Below are rev-vdW-DF2 results for 6 point defects in crystals that contain silicon. The calculations were run in VASP and give the maximum shift of a host atom and outward shift of the neighbours of each crystal.

<table>
<tr><th>crystal</th><th>crystal structure</th><th>defect</th><th>max. shift of a host atom (Å)</th><th>mean outward shift of neighbours (Å)</th></tr>
<tr><td>SiO2</td><td>I4/mcm</td><td>Si vacancy, cell of 23 atoms</td><td>0.08</td><td>0.1</td></tr>
<tr><td>SiGeO4</td><td>P-4m2</td><td>Si vacancy, cell of 23 atoms</td><td>0.26</td><td>-0.1</td></tr>
<tr><td>SiSe2</td><td>Ibam</td><td>Si vacancy, +1.5% biaxial strain in the (100) plane, cell of 35 atoms</td><td>0.52</td><td>-0.4</td></tr>
<tr><td>SiC</td><td>P-6m2</td><td>Si-on-C antisite (site 1 of 2), cell of 36 atoms</td><td>0.79</td><td>-0.1</td></tr>
<tr><td>SiS2</td><td>Ibam</td><td>S-on-Si antisite, cell of 36 atoms</td><td>0.66</td><td>0.0</td></tr>
<tr><td>Si7GeC4</td><td>P3m1</td><td>Si vacancy (site 3 of 7), cell of 35 atoms</td><td>2.91</td><td>0.0</td></tr>
</table>

Of all crystals listed, the Si vacancy in Si7GeC4 has the largest maximum shift of a host atom (2.91 Å). The Si vacancy in SiO2 has the smallest maximum shift of a host atom (0.08 Å). Knowing the maximum shift of a host atom of a crystal in this table does not help predict its outward shift of the neighbours.